**Density of states near the Fermi level and formation energy of crystals that contain iron**

This table records the calculated density of states near the Fermi level and formation energy for 9 crystals that contain iron. All calculations were done with PBE in VASP.

| crystal | DOS within 0.2 eV of the Fermi level (states/eV per atom) | formation energy (eV/atom) |
|---|---|---|
| Mn3GaFe3Bi (P-6m2) | 0.87 | 0.20 |
| FeCu (I4_1/amd) | 0.84 | 0.17 |
| CrFeBAs (Pmn2_1) | 0.82 | 0.07 |
| FeNi4Pd2Pt (P4mm) | 1.23 | -0.05 |
| GaFe3C (Pm-3m) | 0.83 | -0.09 |
| Fe3CoB4 (Imm2) | 0.56 | -0.38 |
| MnFe3B4 (Pm) | 0.61 | -0.41 |
| TiFeNi3Pt3 (P-4m2) | 0.56 | -0.46 |
| MgFeO2 (R-3m) | 0.45 | -1.80 |

The density of states near the Fermi level and the formation energy mostly rose together: crystals with a higher density of states near the Fermi level generally showed a higher formation energy. Comparing FeNi4Pd2Pt with FeCu went against the tendency: the density of states near the Fermi level of FeNi4Pd2Pt was higher (1.23 states/eV per atom against 0.84 states/eV per atom), yet its formation energy was lower (-0.05 eV/atom against 0.17 eV/atom). The highest formation energy in the table was found for Mn3GaFe3Bi (0.20 eV/atom), the lowest formation energy for MgFeO2 (-1.80 eV/atom).